The formation energy, linear thermal expansion coefficient at 300 K and Debye temperature of 8 crystals of three elements were calculated with PBEsol in VASP and are tabulated below.

\begin{tabular}{lrrr}
\hline
crystal & formation energy (eV/atom) & linear thermal expansion at 300 K (×10⁻⁶/K) & elastic Debye temperature (K) \\
\hline
ScPdSi (Pnma) & -1.0395 & 11.4 & 409.0 \\
Ga2InAs3 (Imm2) & -0.2639 & 6.0 & 293.3 \\
MgCd3Te4 (Cm) & -0.4842 & 3.4 & 160.4 \\
ZrTa3C4 (Pmmm) & -0.7538 & 5.5 & 618.4 \\
SrPb3Se4 (Pm-3m) & -0.9176 & 21.0 & 207.6 \\
Y3ScB8 (P6/mmm) & -0.6749 & 6.0 & 849.8 \\
InBP2 (R3m) & 0.1445 & 5.0 & 397.5 \\
CdSiAs2 (I-42d) & -0.0949 & 4.7 & 291.4 \\
\hline
\end{tabular}

- SrPb3Se4 has the largest linear thermal expansion coefficient at 300 K in the table, at 21.0 ×10⁻⁶/K, and MgCd3Te4 the smallest, at 3.4 ×10⁻⁶/K.
- Crystals with a larger linear thermal expansion coefficient at 300 K generally have a lower formation energy.
- Although the linear thermal expansion coefficient at 300 K of InBP2 is larger than that of MgCd3Te4 (5.0 ×10⁻⁶/K against 3.4 ×10⁻⁶/K), its formation energy is higher (0.1445 eV/atom against -0.4842 eV/atom).